### A table of densities of states near the Fermi level for crystals of four elements

The table below collects the densities of states near the Fermi level for 8 crystals of four elements, computed with PBEsol in FLEUR. Just so it's clear where the structures come from, they had been relaxed with r2SCAN beforehand, not with the method used for these values. Keep in mind that the mean atomic mass is not an output of the calculations, because the formula fixes it.

```
crystal	mean atomic mass (u)	DOS within 0.2 eV of the Fermi level (states/eV per atom)
Zr2V2C3N (R-3m)	41.80	0.5
CoNiPtSi6 (P3m1)	53.47	0.2
Ti2VWSi4 (Pmmm)	55.36	0.5
Mg2ZnHgO4 (P4/mmm)	47.32	0.1
TiAl3Co3W (R-3m)	61.18	0.7
Al3NiCuPt (Amm2)	66.38	0.3
GeSb2Te2Se2 (R-3m)	104.18	0.1
ZrTi2WSi4 (Pmmm)	60.39	0.6
```

Knowing the mean atomic mass of one of these crystals wouldn't let us guess its density of states near the Fermi level with any confidence. The 3 crystals that contain titanium have a mean density of states near the Fermi level of 0.6 states/eV per atom, and the rest a mean of 0.2 states/eV per atom.